All of the numbers in the following table come from calculations with PBEsol, run in VASP. They give the mean nearest-neighbour distance, work function and band gap of 15 films that contain arsenic.

| crystal | crystal structure | film | mean nearest-neighbour distance (Å) | work function (eV) | band gap (eV) |
|---|---|---|---|---|---|
| RuAsN(100) | Pmn2_1 | 4.2 Å | 1.91 | 4.6 | 0.0 |
| NiAs2(100) | Pnnm | 11.7 Å | 2.29 | 4.8 | 0.0 |
| NiAs(11-20) | – | 7 Å, Ni at the surface | 2.33 | 5.0 | 0.0 |
| NiRhAs(100) | P4/nmm | 3.6 Å | 2.39 | 4.9 | 0.0 |
| Ni2BiAs(11-20) | P-6m2 | 5.7 Å | 2.42 | 4.5 | 0.0 |
| BaNi2As2(001) | C2/m | 3.9 Å | 2.43 | 4.4 | 0.0 |
| MoAs(110) | I4_1md | 8.2 Å | 2.47 | 4.5 | 0.0 |
| ZnSnAs2(110) | I-42d | 6.2 Å | 2.48 | 4.9 | 0.0 |
| Ti2Rh2SbAs(110) | – | 8 Å, Sb at the surface | 2.49 | 4.3 | 0.0 |
| Nb3GaSi3As2(100) | – | 10 Å, Ga at the surface | 2.57 | 4.5 | 0.0 |
| BaRu2As2(101) | I4/mmm | 11.8 Å | 2.59 | 4.3 | 0.0 |
| Al2SbAs(010) | Cm | 7.9 Å | 2.59 | 4.5 | 0.0 |
| In2AsP(11-20) | – | 10 Å, In at the surface | 2.69 | 4.6 | 0.0 |
| BaAg2As2(100) | I4/mmm | 9.0 Å | 2.72 | 3.5 | 0.0 |
| In5Sb3As2(100) | – | 14 Å, As at the surface | 2.85 | 4.2 | 0.0 |

There is a clear inverse trend between the work function and the mean nearest-neighbour distance. On the whole, the crystals with a larger work function show a smaller mean nearest-neighbour distance. An exception can be found in In2AsP(11-20) and BaNi2As2(001). With 4.6 eV, In2AsP(11-20) has a larger work function than BaNi2As2(001) with 4.4 eV, yet its mean nearest-neighbour distance (2.69 Å) is larger than the mean nearest-neighbour distance of BaNi2As2(001) (2.43 Å). Of all the crystals listed, In5Sb3As2(100) has the largest mean nearest-neighbour distance (2.85 Å) and RuAsN(100) the smallest (1.91 Å).